## Calculated work function and density of states near the Fermi level for films with (001) faces

The table lists 7 films with (001) faces together with their work function and density of states near the Fermi level, as calculated with PBEsol in CP2K. Before these calculations, we relaxed all structures with LDA.

```
crystal	crystal structure	film	work function (eV)	DOS within 0.2 eV of the Fermi level (states/eV per atom)
NiCu(001)	–	8 Å, Cu at the surface	4.8	1.26
Ni2CuAg(001)	–	8 Å, Ag at the surface	4.5	1.02
TiSi(001)	Pnma	7.4 Å	4.2	0.99
AlRu(001)	P2_13	7.1 Å	4.7	0.88
HfSi(001)	Pnma	5.2 Å	4.4	0.87
TiSi2(001)	Fddd	8.4 Å	3.9	0.70
YTiO3(001)	Pnma	5.2 Å	3.0	0.49
```

As a rough rule here, the higher the density of states near the Fermi level, the larger the work function. A case that breaks the pattern is Ni2CuAg(001) next to AlRu(001). Its density of states near the Fermi level is higher, 1.02 states/eV per atom compared with 0.88 states/eV per atom, and still its work function is smaller, 4.5 eV compared with 4.7 eV.

Averaged over the 3 crystals that contain titanium, the work function is 3.7 eV. The other crystals average 4.6 eV. None of the other crystals reaches the work function of NiCu(001), which is 4.8 eV, and none goes below that of YTiO3(001), which is 3.0 eV.